In this example, UPET and PET-MAD-S 1.6 were used to calculate the estimated Vickers hardness, density, longitudinal speed of sound and transverse speed of sound for 8 crystals that contain indium, and the results are collected in the table below.

| crystal | structure | estimated Vickers hardness (GPa) | density (g/cm³) | longitudinal speed of sound (km/s) | transverse speed of sound (km/s) |
|---|---|---|---|---|---|
| In5Sb3P2 | Imm2 | 3.58 | 5.4 | 3.89 | 2.10 |
| Ga3In2BSb6 | P3m1 | 4.00 | 5.6 | 3.87 | 2.17 |
| Ga5InSb6 | P3m1 | 4.00 | 5.5 | 3.85 | 2.19 |
| Al3Ga2In5Sb6As4 | Pm | 3.92 | 5.2 | 4.07 | 2.24 |
| InN | wurtzite | 8.24 | 6.9 | 5.55 | 2.82 |
| Ga2InAsP2 | Imm2 | 6.02 | 4.7 | 5.07 | 2.90 |
| Ga5In3P8 | P3m1 | 6.19 | 4.4 | 5.40 | 3.06 |
| AlInBP3 | Cm | 8.55 | 3.6 | 6.77 | 3.94 |

Looking down the column, InN has the highest density in the table (6.9 g/cm³), while AlInBP3 has the lowest (3.6 g/cm³). Next, compare transverse speed of sound and density. In this table, a higher transverse speed of sound usually goes along with a lower density. Looking closely, InN and In5Sb3P2 do not fit the pattern. The transverse speed of sound is 2.82 km/s for InN and 2.10 km/s for In5Sb3P2, while the density is 6.9 g/cm³ for InN and 5.4 g/cm³ for In5Sb3P2, so the density of InN is higher.